## Computed formation energy and mean nearest-neighbour distance for crystals that contain carbon

For 19 crystals that contain carbon, we calculated the formation energy and mean nearest-neighbour distance with PBEsol in the unnamed code, and the results are collected in the table below. The column of mean atomic masses follows from the composition alone and required no calculation.

```
crystal            structure  formation energy (eV/atom)  mean nearest-neighbour distance (Å)  mean atomic mass (u)
Si3Ge4C                  R3m                      0.3204                                2.243                 48.35
Hg2C            antifluorite                      1.5158                                2.569                137.73
HfTi2Nb3C5N               Cm                     −0.9518                                2.164                 52.25
Al2W4CN                P-3m1                     −0.0411                                2.302                101.92
ZrHfTa2Nb2V2C8           R3m                     −0.6741                                2.189                 63.46
Zr3CN2                P6_322                     −1.5059                                2.296                 52.28
ScZn3C2               P6/mmm                      0.6575                                2.299                 44.19
TaSi5Ge2C4              P3m1                      0.1895                                1.982                 42.89
HfWMoC2                  R3m                     −0.2415                                2.143                 96.46
WMo4C5                  Amm2                     −0.2315                                2.180                 62.77
ZrHfTa2NbC5             Imm2                     −0.8064                                2.234                 78.46
Zr2TiC3                P-3m1                     −0.8806                                2.262                 44.39
KTi2PC                  P4mm                     −0.4376                                2.309                 35.56
Hf3Ta5C8                R-3m                     −0.8387                                2.238                 96.02
ZrSi7C8                   Pm                     −0.1446                                1.895                 23.99
Ti6AlGaC2             P4/mmm                     −0.6717                                2.234                 40.79
Hf2TaNb2C5               R3m                     −0.8159                                2.241                 78.38
V2Ge2SnC               I-4m2                      0.2656                                2.245                 62.98
HfTa5C6                P-3m1                     −0.7521                                2.225                 96.28
```

At 2.569 Å, the mean nearest-neighbour distance of Hg2C is the largest in the table. That of ZrSi7C8, 1.895 Å, is the smallest. In the present data, formation energy and mean nearest-neighbour distance vary largely independently of each other.